Calculated band gap and mean nearest-neighbour distance for crystals of space group Imm2

The numbers in this table are calculated, not measured: band gap and mean nearest-neighbour distance for 7 crystals of space group Imm2, from PBE+D3 runs in GPAW. For the mean atomic mass, the formula is all we need, so it isn't a result of the calculations.

```
crystal	mean atomic mass (u)	band gap (eV)	mean nearest-neighbour distance (Å)
AlIn2SbAs2	88	0.0	2.61
Ga3Sb2As	88	0.0	2.55
Al2GaAs3	58	1.3	2.47
Ga3As2P	65	0.7	2.42
Al2GaAsP2	43	1.5	2.39
AlGa4P5	46	1.6	2.38
Al2GaP3	36	1.6	2.37
```

In most cases the crystal with the larger mean nearest-neighbour distance has the smaller band gap. Compare Al2GaAs3 with Ga3As2P: mean nearest-neighbour distance is 2.47 Å and 2.42 Å, band gap is 1.3 eV and 0.7 eV. So Al2GaAs3 has the larger mean nearest-neighbour distance but the larger band gap. The mean nearest-neighbour distance of AlIn2SbAs2 is largest in the table at 2.61 Å, while that of Al2GaP3 is smallest at 2.37 Å.